The table lists the minimum direct gap and surface energy of 15 films that contain magnesium, calculated with r2SCAN in GPAW 26.7.0.

```json
[
  {"crystal": "MgCdS2(11-20)", "crystal structure": "R-3m", "film": "11.4 Å", "minimum direct gap (eV)": 1.318, "surface energy (J/m²)": 0.852},
  {"crystal": "MgSiN2(11-20)", "crystal structure": "R-3m", "film": "7.1 Å", "minimum direct gap (eV)": 1.787, "surface energy (J/m²)": 2.573},
  {"crystal": "MgHgTeSe(11-20)", "crystal structure": "R3m", "film": "6.7 Å", "minimum direct gap (eV)": 1.816, "surface energy (J/m²)": 0.314},
  {"crystal": "SrMgSe2(110)", "crystal structure": "P4/mmm", "film": "5.9 Å", "minimum direct gap (eV)": 2.057, "surface energy (J/m²)": 0.285},
  {"crystal": "MgCd2Te2Se(010)", "crystal structure": "Cm", "film": "9.0 Å", "minimum direct gap (eV)": 2.249, "surface energy (J/m²)": 0.321},
  {"crystal": "MgCd2S3(010)", "crystal structure": "Imm2", "film": "18.4 Å", "minimum direct gap (eV)": 2.352, "surface energy (J/m²)": 0.490},
  {"crystal": "MgCdSeS(11-20)", "crystal structure": "P3m1", "film": "12.5 Å", "minimum direct gap (eV)": 2.376, "surface energy (J/m²)": 0.428},
  {"crystal": "Mg4HgTe5(100)", "crystal structure": "I-4", "film": "5.1 Å", "minimum direct gap (eV)": 2.401, "surface energy (J/m²)": 0.494},
  {"crystal": "MgZn2Te3(11-20)", "crystal structure": "P3m1", "film": "6.5 Å", "minimum direct gap (eV)": 2.477, "surface energy (J/m²)": 0.346},
  {"crystal": "MgZn2Se3(010)", "crystal structure": "Imm2", "film": "18.3 Å", "minimum direct gap (eV)": 2.485, "surface energy (J/m²)": 0.420},
  {"crystal": "Mg3HgSe2S2(11-20)", "crystal structure": "P3m1", "film": "6.2 Å", "minimum direct gap (eV)": 2.519, "surface energy (J/m²)": 0.496},
  {"crystal": "MgZn2CdS4(010)", "crystal structure": "Cm", "film": "9.8 Å", "minimum direct gap (eV)": 2.929, "surface energy (J/m²)": 0.490},
  {"crystal": "MgZnSeS(11-20)", "crystal structure": "R3m", "film": "8.0 Å", "minimum direct gap (eV)": 3.114, "surface energy (J/m²)": 0.544},
  {"crystal": "MgInBr3(001)", "crystal structure": "Pnma", "film": "7.6 Å", "minimum direct gap (eV)": 3.640, "surface energy (J/m²)": 0.073},
  {"crystal": "MgH2(001)", "crystal structure": "rutile", "film": "18.0 Å", "minimum direct gap (eV)": 4.702, "surface energy (J/m²)": 0.810}
]
```

Of all entries, MgSiN2(11-20) has the highest surface energy, at 2.573 J/m², and MgInBr3(001) the lowest, at 0.073 J/m². Surface energy does not follow minimum direct gap in any clear way across these crystals.